# Young's modulus and elastic constant C44 of crystals that contain tantalum

Calculations with PET-OMat-S in UPET gave Young's modulus and elastic constant C44 for 15 crystals that contain tantalum, as tabulated below.

```
crystal     structure  Young's modulus (GPa)  C44 (GPa)
Ta2NbN3      P6_3/mmc                 455.00     209.90
Ta2NbMoP4        P3m1                 307.47     183.91
Zr2TaN3         P-3m1                 300.73     164.57
TaSi2          P6_422                 311.70     120.50
TaCo6W          P-6m2                 318.06     109.20
TaMnAlNi        F-43m                 181.00     104.75
Ta2Pt          I4/mcm                 252.66      97.48
Ta5Mo3            R32                 207.00      96.93
Ta2Nb2WSi5       R-3m                 131.48      95.99
TaNbGaCo3       P-6m2                 222.60      61.55
TaPt2Mo5        P-4m2                 204.67      51.97
Sc3Ta3Cd2       P-4m2                  96.85      51.14
Ta5W3           Im-3m                 139.22      44.86
Zr2TaC       P6_3/mmc                 145.21      37.71
NaLiTaNbS6         R3                  39.93      10.12
```

In most pairs of crystals, the one with the higher elastic constant C44 also has the higher Young's modulus. The tendency does not hold for TaMnAlNi and TaNbGaCo3. With elastic constant C44 values of 104.75 GPa and 61.55 GPa, the Young's modulus of TaMnAlNi is lower: 181.00 GPa against 222.60 GPa.